**Overview of density of states near the Fermi level, Fermi velocity, volume per atom and formation energy in crystals that contain molybdenum**

The table lists the density of states near the Fermi level, Fermi velocity, volume per atom and formation energy of 8 crystals that contain molybdenum, calculated with PBEsol in SIESTA.

| crystal | structure | DOS within 0.2 eV of the Fermi level (states/eV per atom) | mean Fermi velocity (×10⁵ m/s) | volume per atom (Å³) | formation energy (eV/atom) |
|---|---|---|---|---|---|
| HfMoN2 | P-3m1 | 0.3 | 3.88 | 10.7 | -1.2564 |
| MnAlMo | I4mm | 0.5 | 3.37 | 13.3 | -0.2119 |
| Al2Mo | P6/mmm | 0.5 | 3.98 | 15.0 | -0.1249 |
| AlMo | Cmmm | 0.6 | 6.61 | 15.0 | -0.1171 |
| TiMo3 | Cmmm | 0.9 | 4.45 | 15.5 | -0.0738 |
| Ta3Mo | P2/m | 1.0 | 4.73 | 17.0 | -0.0611 |
| CoNiMo2 | Pmmm | 0.8 | 3.55 | 12.6 | -0.0163 |
| W3Mo | R-3m | 0.5 | 7.91 | 15.7 | -0.0028 |

The volume per atom ranges from 10.7 Å³ for HfMoN2 to 17.0 Å³ for Ta3Mo. The Fermi velocity mostly increases along with the volume per atom, with some exceptions.

MnAlMo is an exception to this: its volume per atom is larger than that of HfMoN2 (13.3 Å³ against 10.7 Å³), yet its Fermi velocity is lower (3.37 ×10⁵ m/s against 3.88 ×10⁵ m/s). The volume per atom is almost equal for TiMo3 and W3Mo, at 15.5 Å³ and 15.7 Å³. Their Fermi velocity differs clearly, with 4.45 ×10⁵ m/s against 7.91 ×10⁵ m/s.